For 9 crystals that contain scandium, the minimum direct gap and formation energy come from calculations with PBEsol in VASP. The table collects them. The calculations do not give the mean atomic mass. It is derived from the formula of each crystal.

| crystal | mean atomic mass (u) | minimum direct gap (eV) | formation energy (eV/atom) |
|---|---|---|---|
| Sc2ZrO5 (Cmc2_1) | 32.6 | 4.469 | −3.607 |
| Y2Sc4O9 (R3) | 33.4 | 3.768 | −3.578 |
| CaLaScO4 (I4mm) | 41.1 | 2.350 | −2.830 |
| ScSbO3 (R-3) | 42.9 | 2.743 | −2.406 |
| ScBiO3 (R-3c) | 60.4 | 2.055 | −2.388 |
| ScGaN2 (Pmn2_1) | 35.7 | 2.989 | −1.154 |
| Sc3SbTe3Se3 (Cm) | 87.6 | 0.639 | −1.093 |
| ScInBN3 (Cm) | 35.4 | 1.805 | −0.666 |
| ScGe2SbTe5 (Cm) | 105.6 | 0.553 | −0.364 |

In general, a higher formation energy goes with a smaller minimum direct gap. ScGaN2 and CaLaScO4 go against this. ScGaN2 has a higher formation energy (−1.154 eV/atom against −2.830 eV/atom), yet its minimum direct gap is larger (2.989 eV against 2.350 eV). Sc2ZrO5 has the largest minimum direct gap in the table, 4.469 eV. ScGe2SbTe5 has the smallest, 0.553 eV.